Values of net spin moment per atom and density for a set of crystals of space group C2/m

For 7 crystals of space group C2/m, I calculated the net spin moment per atom and density with PBE in VASP 6.6.1, and the results are in the table below. Only the mean atomic mass is not a result of the calculations, since it follows from the formula.

```
crystal	mean atomic mass (u)	net moment per atom (μB)	density (g/cm³)
Fe5CoNi4	57	1.70	8.42
HfIrMo2O8	58	0.24	8.14
Fe2Pt	102	1.95	12.66
Mn2Fe3	55	1.66	8.24
Ni3Pt2	113	0.57	14.48
MnCrB8	19	0.06	4.35
TaMnSi4	58	0.11	7.26
```

The highest density belongs to Ni3Pt2 (14.48 g/cm³), while MnCrB8 has the lowest (4.35 g/cm³). Broadly speaking, a crystal with a larger net spin moment per atom also has a higher density, but the pattern is not strict. Against this, Fe5CoNi4 has a larger net spin moment per atom than Ni3Pt2 (1.70 μB against 0.57 μB), while its density is lower: 8.42 g/cm³ against 14.48 g/cm³. On average, the density is 6.62 g/cm³ for the 3 crystals that contain manganese and 10.93 g/cm³ for the others. Densities from PBE tend to be slightly too low, because the volumes it gives are usually slightly larger than measured.